## Crystals of the CdI2 type: lattice parameter a and band gap

The table below gives the lattice parameter a and band gap of 6 crystals of the CdI2 type, as calculated with r2SCAN+rVV10 in VASP.

```
crystal   a (Å)  band gap (eV)
PtTe2    4.0445            0.0
VTe2     3.7122            0.0
BaSn2    4.6868            0.0
ZrSe2    3.7913            0.6
HfS2     3.6234            1.3
CoCl2    3.5191            1.5
```

In general, a larger lattice parameter a is accompanied by a smaller band gap, though the relation is not strict. The tendency does not hold for ZrSe2 and VTe2. With a lattice parameter a of 3.7913 Å, ZrSe2 lies above VTe2 at 3.7122 Å, yet the band gap of ZrSe2 is larger, with 0.6 eV against 0.0 eV.